# Computed distance to the site's neighbours, change in volume per atom and maximum gap near the Fermi level, point defects in crystals that contain oxygen

The table lists the distance to the site's neighbours, change in volume per atom and maximum gap near the Fermi level of 8 point defects in crystals that contain oxygen, calculated with r2SCAN+rVV10 in the unnamed plane-wave code.

```
crystal	crystal structure	defect	mean distance to neighbours (Å)	change in volume (%)	max. gap near the Fermi level (eV)
GeO2	rutile	6.25% Pb	2.082	2.9	2.1
ZnMoO4	P2/c	In-doped, cell of 24 atoms	2.145	2.6	2.6
BaAl2O4	P6_322	S-doped, cell of 42 atoms	2.228	4.3	4.3
InO	I4/mmm	5.56% Pb	2.277	2.1	0.7
PbTiO3	P4mm	Sr-doped, cell of 40 atoms	2.364	8.8	2.2
BaCu2O2	I4_1/amd	Pb-doped, cell of 30 atoms	2.430	3.7	0.3
SrTiO3	I4/mcm	Ta-doped, cell of 40 atoms	2.633	0.0	2.7
BaTiO3	P4mm	Y-doped, cell of 40 atoms	2.748	-2.0	2.4
```

The maximum gap near the Fermi level ranges from 0.3 eV for Pb-doped BaCu2O2 to 4.3 eV for S-doped BaAl2O4. The change in volume per atom gives no clear guide to the maximum gap near the Fermi level here.